The table below lists Poisson's ratio, formation energy, electron mean free path at 300 K and elastic constant C44 for 10 crystals that contain silicon. All values were calculated with PBEsol in the unnamed plane-wave code.

<table>
<tr><th>crystal</th><th>structure</th><th>Poisson's ratio</th><th>formation energy (eV/atom)</th><th>electron mean free path at 300 K (nm)</th><th>C44 (GPa)</th></tr>
<tr><td>TaMo2SiC4</td><td>P3m1</td><td>0.3793</td><td>0.230</td><td>6.1</td><td>68</td></tr>
<tr><td>Cu2Si</td><td>P-62m</td><td>0.3932</td><td>-0.047</td><td>11.2</td><td>15</td></tr>
<tr><td>HfNbSi2</td><td>R-3m</td><td>0.3217</td><td>-0.436</td><td>2.9</td><td>112</td></tr>
<tr><td>ZrNiSi4</td><td>R-3m</td><td>0.2729</td><td>-0.486</td><td>10.4</td><td>98</td></tr>
<tr><td>TaNi6Si4</td><td>P-6m2</td><td>0.3279</td><td>-0.599</td><td>4.7</td><td>108</td></tr>
<tr><td>Ni2Pd2SiGe</td><td>P4mm</td><td>0.3441</td><td>-0.616</td><td>26.6</td><td>71</td></tr>
<tr><td>TiNi6Si4</td><td>P-6m2</td><td>0.3263</td><td>-0.672</td><td>4.7</td><td>100</td></tr>
<tr><td>ScTiSi</td><td>P4/nmm</td><td>0.2949</td><td>-0.739</td><td>3.8</td><td>63</td></tr>
<tr><td>Ti2TaSi2</td><td>P4/mbm</td><td>0.2215</td><td>-0.823</td><td>11.1</td><td>133</td></tr>
<tr><td>Zr2NbSi2</td><td>P4/mbm</td><td>0.2215</td><td>-0.930</td><td>14.4</td><td>129</td></tr>
</table>

Ti2TaSi2 has the highest elastic constant C44 in the table, at 133 GPa. Cu2Si has the lowest, at 15 GPa. Poisson's ratio and elastic constant C44 mostly move in opposite directions. Where the Poisson's ratio is higher, the elastic constant C44 is usually lower. Against this, TaNi6Si4 has a higher Poisson's ratio than ScTiSi (0.3279 against 0.2949). Its elastic constant C44, 108 GPa, is higher than that of ScTiSi, 63 GPa. Another exception is HfNbSi2 compared with ZrNiSi4. HfNbSi2 has the higher Poisson's ratio, at 0.3217 against 0.2729. Its elastic constant C44 is nonetheless higher, at 112 GPa against 98 GPa for ZrNiSi4.